Calculated minimum optical phonon frequency, density of states near the Fermi level and density of crystals that contain mercury

The minimum optical phonon frequency, density of states near the Fermi level and density reported here for 7 crystals that contain mercury are calculated values. They were obtained with GPAW 26.7.0, using PBEsol.

```
crystal	structure	min. optical phonon at Γ (cm⁻¹)	DOS within 0.2 eV of the Fermi level (states/eV per atom)	density (g/cm³)
HfHg2	cubic Laves	-61.2	1.096	15.36
Hg2Pt	P4/mmm	51.6	0.300	15.04
Ag3Hg	Cu3Au type	88.0	0.263	12.34
ZnHg	WC type	73.0	0.309	11.66
Ag2HgSn	F-43m	65.3	0.409	10.98
Ti2HgSn	Pmmm	76.3	0.795	9.47
BaHgBi	P-6m2	-42.7	0.892	8.66
```

The densities of states near the Fermi level and minimum optical phonon frequencies in the table are broadly anticorrelated: crystals with a higher density of states near the Fermi level mostly show a lower minimum optical phonon frequency. Counter to this tendency, the minimum optical phonon frequency of Ti2HgSn (76.3 cm⁻¹) is higher than that of Hg2Pt (51.6 cm⁻¹), even though the density of states near the Fermi level of Ti2HgSn is higher (0.795 states/eV per atom vs 0.300 states/eV per atom). Of the crystals listed, HfHg2 has the highest density of states near the Fermi level (1.096 states/eV per atom) and Ag3Hg the lowest density of states near the Fermi level (0.263 states/eV per atom).

By convention, imaginary phonon frequencies are reported as negative values in the table. Any such value indicates that the structure is unstable in the form considered.